A table of films with (111) faces with their work function and density of states near the Fermi level

In this exercise we look at 15 films with (111) faces. For each one, the work function and density of states near the Fermi level were calculated with PBE, using CP2K.

```json
[
  {"crystal": "Zr3Al(111)", "crystal structure": "Cu3Au type", "film": "5.1 Å", "work function (eV)": 4.1, "DOS within 0.2 eV of the Fermi level (states/eV per atom)": 2.0},
  {"crystal": "Pt(111)", "crystal structure": "fcc", "film": "20.6 Å", "work function (eV)": 5.7, "DOS within 0.2 eV of the Fermi level (states/eV per atom)": 1.9},
  {"crystal": "Rh(111)", "crystal structure": "fcc", "film": "11.1 Å", "work function (eV)": 4.9, "DOS within 0.2 eV of the Fermi level (states/eV per atom)": 1.6},
  {"crystal": "Ti2Nb9(111)", "crystal structure": "–", "film": "10 Å, Ti at the surface", "work function (eV)": 3.5, "DOS within 0.2 eV of the Fermi level (states/eV per atom)": 1.5},
  {"crystal": "K2WCl6(111)", "crystal structure": "Fm-3m", "film": "5.8 Å", "work function (eV)": 4.1, "DOS within 0.2 eV of the Fermi level (states/eV per atom)": 1.4},
  {"crystal": "Ta(111)", "crystal structure": "bcc", "film": "22.0 Å", "work function (eV)": 3.9, "DOS within 0.2 eV of the Fermi level (states/eV per atom)": 1.3},
  {"crystal": "Nb(111)", "crystal structure": "bcc", "film": "10.5 Å", "work function (eV)": 3.9, "DOS within 0.2 eV of the Fermi level (states/eV per atom)": 1.3},
  {"crystal": "CuRh(111)", "crystal structure": "–", "film": "9 Å, Cu at the surface", "work function (eV)": 4.6, "DOS within 0.2 eV of the Fermi level (states/eV per atom)": 1.3},
  {"crystal": "La3Ga(111)", "crystal structure": "Cu3Au type", "film": "5.7 Å", "work function (eV)": 3.0, "DOS within 0.2 eV of the Fermi level (states/eV per atom)": 1.2},
  {"crystal": "TiCo2Si3(111)", "crystal structure": "–", "film": "12 Å, Ti at the surface", "work function (eV)": 2.7, "DOS within 0.2 eV of the Fermi level (states/eV per atom)": 0.8},
  {"crystal": "CoSi2(111)", "crystal structure": "fluorite", "film": "12.4 Å", "work function (eV)": 5.0, "DOS within 0.2 eV of the Fermi level (states/eV per atom)": 0.5},
  {"crystal": "Zr2Al3Ir3(111)", "crystal structure": "–", "film": "9 Å, Al at the surface", "work function (eV)": 4.3, "DOS within 0.2 eV of the Fermi level (states/eV per atom)": 0.5},
  {"crystal": "AlGaAu(111)", "crystal structure": "–", "film": "7 Å, Al at the surface", "work function (eV)": 4.3, "DOS within 0.2 eV of the Fermi level (states/eV per atom)": 0.4},
  {"crystal": "AlAg(111)", "crystal structure": "–", "film": "10 Å, Al at the surface", "work function (eV)": 4.5, "DOS within 0.2 eV of the Fermi level (states/eV per atom)": 0.4},
  {"crystal": "Cu(111)", "crystal structure": "–", "film": "8 Å, Cu at the surface", "work function (eV)": 4.8, "DOS within 0.2 eV of the Fermi level (states/eV per atom)": 0.3}
]
```

Of all the crystals listed, Zr3Al(111) has the highest density of states near the Fermi level, 2.0 states/eV per atom, while Cu(111) has the lowest, 0.3 states/eV per atom. There is no obvious tendency linking density of states near the Fermi level and work function among these crystals.